I calculated the density of states near the Fermi level, degree of spin polarisation near the Fermi level and maximum atomic spin moment for 9 crystals of three elements with PBE+D2, using Quantum ESPRESSO 7.5, and put the results in the table below. The structures themselves come from an earlier relaxation with PBEsol, not with the method used here. The mean atomic mass is taken from the formula, not from any of the calculations.

```
crystal            DOS within 0.2 eV of the Fermi level (states/eV per atom)  degree of spin polarisation (%)  mean atomic mass (u)  max. spin moment of an atom (μB)
Co8GeN (P-42m)                                                          1.04                             35.8                  55.8                               1.3
Co8SiN (P-42m)                                                          0.99                             26.8                  51.4                               1.3
GaFe3C (Pm-3m)                                                          0.83                             58.2                  49.9                               1.1
ZnFe3C (Pm-3m)                                                          0.69                             74.2                  49.0                               1.3
CaCo2P2 (I4/mmm)                                                        0.57                             29.5                  44.0                               0.5
MgMnGe (P4/nmm)                                                         0.53                             21.1                  50.6                               2.0
Sr2RhO4 (I4/mmm)                                                        0.51                             26.2                  48.9                               0.4
CaMn2Te3 (P-3m1)                                                        0.35                             17.1                  88.8                               4.3
LiMnPd2 (Heusler)                                                       0.28                              6.5                  68.7                               3.8
```

Crystals with a higher density of states near the Fermi level mostly have a higher degree of spin polarisation near the Fermi level as well, though not in every case. A case that breaks the pattern is Co8GeN. Its density of states near the Fermi level is higher than that of ZnFe3C (1.04 states/eV per atom vs. 0.69 states/eV per atom), and still its degree of spin polarisation near the Fermi level is lower, 35.8 % against 74.2 % for ZnFe3C. Split the table by whether the crystals contain manganese: the 3 that do average 0.39 states/eV per atom in density of states near the Fermi level, the others 0.77 states/eV per atom. Of all the crystals listed, Co8GeN has the highest density of states near the Fermi level and LiMnPd2 the lowest density of states near the Fermi level: 1.04 states/eV per atom and 0.28 states/eV per atom, respectively.